**Films that contain tellurium, calculated surface energy, electron affinity and band gap**

The table lists the surface energy, electron affinity and band gap of 9 films that contain tellurium. All values were calculated with PBEsol in Quantum ESPRESSO.

| crystal | crystal structure | film | surface energy (J/m²) | electron affinity (eV) | band gap (eV) |
|---|---|---|---|---|---|
| KInTe2(101) | I4/mcm | 5.5 Å | 0.177 | 2.7 | 1.8 |
| AgInTe2(11-20) | P3m1 | 9.1 Å | 0.190 | 4.3 | 0.9 |
| SnPbTe2(110) | P4/mmm | 12.7 Å | 0.220 | 3.7 | 0.5 |
| ZnCd4Te5(11-20) | R3m | 4.5 Å | 0.228 | 3.4 | 2.0 |
| MgHgTeSe(11-20) | R3m | 8.9 Å | 0.258 | 4.2 | 1.2 |
| MgZnCdTe3(10-10) | P6_3mc | 11.6 Å | 0.261 | 3.8 | 1.6 |
| Zn2TeS(11-20) | P3m1 | 6.1 Å | 0.278 | 3.5 | 2.1 |
| Te5Se(100) | C2 | 11.8 Å | 0.518 | 4.5 | 0.6 |
| Zn5Te4Se(100) | I-4 | 9.5 Å | 0.620 | 3.9 | 1.3 |

In most cases, where the electron affinity is larger, the band gap is smaller. The trend fails for MgHgTeSe(11-20) against SnPbTe2(110). Electron affinity: 4.2 eV and 3.7 eV. Band gap: 1.2 eV and 0.5 eV. The band gap of MgHgTeSe(11-20) is larger despite the larger electron affinity. One more exception concerns Zn2TeS(11-20) and KInTe2(101). The electron affinity is 3.5 eV for Zn2TeS(11-20) and 2.7 eV for KInTe2(101), so it is larger for Zn2TeS(11-20). The band gap is 2.1 eV for Zn2TeS(11-20) and 1.8 eV for KInTe2(101). So Zn2TeS(11-20) has the larger band gap here as well. The band gap is largest for Zn2TeS(11-20) and smallest for SnPbTe2(110). The two values are 2.1 eV and 0.5 eV.